# A table of lattice parameter b and density for crystals of space group Immm that contain nitrogen

Here we look at 16 crystals of space group Immm that contain nitrogen. Their lattice parameter b and density, as listed below, are results of calculations with PET-OMAD-S, performed in UPET.

```
crystal	b (Å)	density (g/cm³)
Ti3C2N	4.258	5.200
HfTi2N3	4.317	8.690
Al2InN3	4.328	5.937
ZrTi2N3	4.346	6.222
Nb3CN2	4.370	8.206
Sc3Al2N5	4.388	4.273
HfTi2CN2	4.389	8.461
Sc2AlN3	4.418	4.284
Sc4AlN5	4.434	4.330
Zr2Hf3N5	4.519	11.348
YGa4N5	4.519	6.909
Zr4HfN5	4.539	8.710
YSc2N3	4.625	5.004
Y2Sc3N5	4.653	5.118
YIn4N5	4.744	7.931
Y2InN3	4.840	6.736
```

The lattice parameter b does not follow the density in any clear way here. Among these crystals, the density is highest for Zr2Hf3N5 and lowest for Sc3Al2N5, with values of 11.348 g/cm³ and 4.273 g/cm³ respectively. If we separate the 4 crystals that contain hafnium from the rest, we find an average density of 9.302 g/cm³ for this group and 5.846 g/cm³ for the remaining crystals.